Calculated Fermi velocity and density of states near the Fermi level of elemental crystals

Using WC in FLEUR, we obtain the Fermi velocity and density of states near the Fermi level of 13 elemental crystals. The table below lists the results. A relaxation with PBEsol provides the crystal structures used here.

```json
[
  {"crystal": "Ru", "structure": "hcp", "mean Fermi velocity (×10⁵ m/s)": 7.021, "DOS within 0.2 eV of the Fermi level (states/eV per atom)": 0.764},
  {"crystal": "Re", "structure": "hcp", "mean Fermi velocity (×10⁵ m/s)": 5.188, "DOS within 0.2 eV of the Fermi level (states/eV per atom)": 0.783},
  {"crystal": "Fe", "structure": "hcp", "mean Fermi velocity (×10⁵ m/s)": 3.722, "DOS within 0.2 eV of the Fermi level (states/eV per atom)": 1.170},
  {"crystal": "Au", "structure": "I4/mmm", "mean Fermi velocity (×10⁵ m/s)": 13.435, "DOS within 0.2 eV of the Fermi level (states/eV per atom)": 0.284},
  {"crystal": "Er", "structure": "hcp", "mean Fermi velocity (×10⁵ m/s)": 0.275, "DOS within 0.2 eV of the Fermi level (states/eV per atom)": 15.879},
  {"crystal": "Ge", "structure": "I4_1/amd", "mean Fermi velocity (×10⁵ m/s)": 13.493, "DOS within 0.2 eV of the Fermi level (states/eV per atom)": 0.391},
  {"crystal": "Zn", "structure": "hcp", "mean Fermi velocity (×10⁵ m/s)": 14.610, "DOS within 0.2 eV of the Fermi level (states/eV per atom)": 0.181},
  {"crystal": "Tc", "structure": "hcp", "mean Fermi velocity (×10⁵ m/s)": 5.197, "DOS within 0.2 eV of the Fermi level (states/eV per atom)": 0.970},
  {"crystal": "In", "structure": "I4/mmm", "mean Fermi velocity (×10⁵ m/s)": 15.209, "DOS within 0.2 eV of the Fermi level (states/eV per atom)": 0.445},
  {"crystal": "Sn", "structure": "Pm-3m", "mean Fermi velocity (×10⁵ m/s)": 13.370, "DOS within 0.2 eV of the Fermi level (states/eV per atom)": 0.554},
  {"crystal": "In", "structure": "Pm-3m", "mean Fermi velocity (×10⁵ m/s)": 13.433, "DOS within 0.2 eV of the Fermi level (states/eV per atom)": 0.535},
  {"crystal": "Sn", "structure": "I4_1/amd", "mean Fermi velocity (×10⁵ m/s)": 12.836, "DOS within 0.2 eV of the Fermi level (states/eV per atom)": 0.471},
  {"crystal": "Sn", "structure": "I4/mmm", "mean Fermi velocity (×10⁵ m/s)": 15.502, "DOS within 0.2 eV of the Fermi level (states/eV per atom)": 0.518}
]
```

The density of states near the Fermi level ranges from 0.181 states/eV per atom for Zn to 15.879 states/eV per atom for Er. On the whole, the density of states near the Fermi level falls as the Fermi velocity rises, with some exceptions. The tendency does not hold for Sn (I4/mmm) and Au. With 15.502 ×10⁵ m/s against 13.435 ×10⁵ m/s, Sn (I4/mmm) has the higher Fermi velocity, yet its density of states near the Fermi level is higher: 0.518 states/eV per atom against 0.284 states/eV per atom. The same happens for In (Pm-3m) and Sn (I4_1/amd). Here In (Pm-3m) has the higher Fermi velocity of the two, 13.433 ×10⁵ m/s against 12.836 ×10⁵ m/s for Sn (I4_1/amd), and yet its density of states near the Fermi level is higher, at 0.535 states/eV per atom compared with 0.471 states/eV per atom.